Films with (11-20) faces that contain oxygen: calculated maximum atomic spin moment, electron affinity and ionisation energy

Calculated values of maximum atomic spin moment, electron affinity and ionisation energy are given below for 13 films with (11-20) faces that contain oxygen. All were obtained with PBEsol in VASP.

| crystal | crystal structure | film | max. spin moment of an atom (μB) | electron affinity (eV) | ionisation energy (eV) |
|---|---|---|---|---|---|
| KGdO2(11-20) | R-3m | 7.0 Å | 6.773 | 1.308 | 3.312 |
| LaGdO3(11-20) | P3m1 | 3.8 Å | 6.768 | 1.585 | 4.246 |
| Gd2O3(11-20) | P-3m1 | 7.4 Å | 6.776 | 1.723 | 4.065 |
| Gd2SeO2(11-20) | P-3m1 | 5.8 Å | 6.776 | 2.759 | 4.103 |
| AmRbO2F2(11-20) | R-3m | 6.3 Å | 4.411 | 3.544 | 3.607 |
| TiSbO3(11-20) | R3m | 5.6 Å | 0.321 | 3.592 | 3.727 |
| CaFeSO(11-20) | P6_3mc | 5.6 Å | 3.273 | 3.912 | 4.095 |
| MgNiO2(11-20) | R-3m | 4.5 Å | 1.132 | 3.932 | 4.005 |
| Mg3Zn5Ni2O10(11-20) | – | 8 Å, Ni at the surface | 1.442 | 5.073 | 5.172 |
| ZnCoSO(11-20) | P3m1 | 6.9 Å | 2.427 | 5.100 | 5.194 |
| KMgNiIO6(11-20) | P312 | 5.2 Å | 0.956 | 5.786 | 5.945 |
| CoAs2O6(11-20) | P-31m | 9.6 Å | 2.589 | 6.004 | 6.232 |
| NiP2O6(11-20) | P-31m | 9.0 Å | 1.612 | 6.041 | 6.966 |

Crystals with a larger electron affinity tend to have a smaller maximum atomic spin moment, though not without exceptions. One departure from this is found for CoAs2O6(11-20) compared with TiSbO3(11-20). The electron affinity is larger for CoAs2O6(11-20) (6.004 eV against 3.592 eV), but the maximum atomic spin moment is larger (2.589 μB against 0.321 μB). Although the electron affinity is almost equal for AmRbO2F2(11-20) and TiSbO3(11-20) (3.544 eV against 3.592 eV), the maximum atomic spin moment differs clearly, at 4.411 μB and 0.321 μB. A mean maximum atomic spin moment of 6.773 μB is obtained for the 4 crystals that contain gadolinium, compared with 2.018 μB for the rest.